Calculated volume per atom and density of states near the Fermi level of crystals of space group Cmmm

For 13 crystals of space group Cmmm, volume per atom and density of states near the Fermi level were computed at the PBEsol level using SIESTA and are summarized in the table. The mean atomic mass is not a calculated quantity. It follows directly from the chemical formula.

| crystal | volume per atom (Å³) | mean atomic mass (u) | DOS within 0.2 eV of the Fermi level (states/eV per atom) |
|---|---|---|---|
| ZrMoS4 | 20.246 | 52.6 | 0.73 |
| TaNb | 17.607 | 136.9 | 1.37 |
| Ni3PtGe4 | 13.556 | 82.7 | 0.51 |
| MgHg3O4 | 13.019 | 86.3 | 0.17 |
| Co2RhRu | 11.870 | 80.5 | 1.37 |
| Fe4Co5Pt | 11.588 | 71.3 | 0.94 |
| ZrHf3N4 | 11.526 | 85.3 | 0.29 |
| Fe4Co5Pd | 11.454 | 62.4 | 0.92 |
| V2O5 | 11.288 | 26.0 | 0.18 |
| Ta2Nb2CN3 | 10.715 | 75.2 | 0.37 |
| Mn2Co2N | 9.977 | 48.3 | 0.72 |
| VCrO4 | 9.492 | 27.8 | 0.33 |
| VCoO4 | 9.034 | 29.0 | 0.52 |

The largest volume per atom is found for ZrMoS4, the smallest volume per atom for VCoO4. A larger volume per atom is mostly accompanied by a higher mean atomic mass. For ZrMoS4 and ZrHf3N4 the trend does not hold: ZrMoS4 has the larger volume per atom (20.246 Å³, 11.526 Å³ for ZrHf3N4), and its mean atomic mass of 52.6 u is lower than the 85.3 u of ZrHf3N4. For the subset of 3 crystals that contain vanadium, the mean volume per atom is 9.938 Å³. For the remaining crystals it is 13.156 Å³.